Crystals with the Heusler structure and their density of states near the Fermi level and lattice parameter a

Below are 16 crystals with the Heusler structure. We calculated their density of states near the Fermi level and lattice parameter a with r2SCAN+rVV10, using VASP 6.6.1.

| crystal | DOS within 0.2 eV of the Fermi level (states/eV per atom) | a (Å) |
|---|---|---|
| LiCo2Ge | 0.40 | 5.533 |
| FeCoNi2 | 0.83 | 5.627 |
| MnCo2Ge | 0.32 | 5.675 |
| VAlOs2 | 0.18 | 5.992 |
| LiAl2Pt | 0.23 | 6.036 |
| AlRu2W | 1.01 | 6.085 |
| Ni2AuSn | 0.49 | 6.114 |
| TaAlRu2 | 0.02 | 6.141 |
| ZrZnCu2 | 0.31 | 6.144 |
| CuAg2Sn | 0.22 | 6.505 |
| LiIn2Pt | 0.22 | 6.527 |
| Li2AlTl | 0.28 | 6.559 |
| LiAg2Sn | 0.22 | 6.581 |
| Lu2MgGa | 0.54 | 7.089 |
| Lu2MgAl | 0.50 | 7.149 |
| Lu2MgIn | 0.61 | 7.311 |

AlRu2W has the highest density of states near the Fermi level in the table, with 1.01 states/eV per atom. TaAlRu2 has the lowest density of states near the Fermi level, with 0.02 states/eV per atom. In this table, lattice parameter a and density of states near the Fermi level show no clear relation. The lattice parameter a of LiAl2Pt is 6.036 Å. That of AlRu2W is 6.085 Å, almost the same. Still, their density of states near the Fermi level values differ clearly: 0.23 states/eV per atom and 1.01 states/eV per atom.